## Table of mean nearest-neighbour distance, Grüneisen parameter and linear thermal expansion coefficient at 300 K for crystals that contain aluminium

This exercise uses 6 crystals that contain aluminium. Their mean nearest-neighbour distance, Grüneisen parameter and linear thermal expansion coefficient at 300 K come from calculations with PBEsol in VASP.

```
crystal,structure,mean nearest-neighbour distance (Å),Grüneisen parameter at 300 K,linear thermal expansion at 300 K (×10⁻⁶/K)
ScAlAg2,Heusler,2.8194,2.06,15
TiAlPd2,Heusler,2.6754,2.36,12
Al3CoCu,P3m1,2.4101,1.54,10
Al3Co2Rh,P-3m1,2.4580,1.77,9
TiAl3N4,Pm-3m,2.0530,1.76,7
Al3PN2,I-4m2,2.0004,0.65,3
```

- The mean nearest-neighbour distance ranges from 2.0004 Å for Al3PN2 to 2.8194 Å for ScAlAg2.
- Sort the crystals by linear thermal expansion coefficient at 300 K. The mean nearest-neighbour distance then mostly grows as well. So a larger linear thermal expansion coefficient at 300 K tends to mean a larger mean nearest-neighbour distance.
- The trend fails for Al3CoCu and Al3Co2Rh. Their linear thermal expansion coefficient at 300 K values are 10 ×10⁻⁶/K and 9 ×10⁻⁶/K. Their mean nearest-neighbour distance values are 2.4101 Å and 2.4580 Å. The mean nearest-neighbour distance of Al3CoCu is smaller, although its linear thermal expansion coefficient at 300 K is larger.